Results: volume per atom and density of crystals of two elements

This page collects the volume per atom and density of 13 crystals of two elements, as calculated with PBE in the unnamed plane-wave code. Unlike the other columns, the mean atomic mass comes straight from the formula rather than from the calculations.

```
crystal              mean atomic mass (u)  volume per atom (Å³)  density (g/cm³)
SiB2 (C2/m)                          16.6                   9.9             2.78
AlN (I4/mcm)                         20.5                  11.1             3.06
Si4B (I4_1/a)                        24.6                  17.0             2.40
NiF (P4mm)                           38.8                  12.6             5.12
Na7Bi (Fm-3m)                        46.2                  32.8             2.34
WC4 (I422)                           46.4                  10.0             7.70
GaP (Cm)                             50.3                  20.9             4.01
LaBe2 (P3m1)                         52.3                  20.3             4.28
Sr3Sc (I4/mmm)                       77.0                  44.8             2.85
HfF (zinc blende)                    98.7                  16.6             9.85
Rb2Ir (cubic Laves)                 121.1                  32.4             6.20
Ta3Ga (Cu3Au type)                  153.1                  17.5            14.56
Bi2Te (P42_12)                      181.9                  40.5             7.46
```

The density and the mean atomic mass go roughly together in this table, in that a higher density usually comes with a higher mean atomic mass. This does not hold for NiF and Sr3Sc. The density of NiF is higher (5.12 g/cm³ against 2.85 g/cm³), but its mean atomic mass of 38.8 u is lower than the 77.0 u of Sr3Sc. The lower density of Sr3Sc comes from the room its atoms take up. They occupy 44.8 Å³ each, compared with 12.6 Å³ in NiF, which more than offsets their greater mass. Ta3Ga has the highest density in the table, at 14.56 g/cm³, while Na7Bi has the lowest density, at 2.34 g/cm³.

Measured volumes are usually slightly smaller than those from PBE, so the densities here are likely to be slightly low.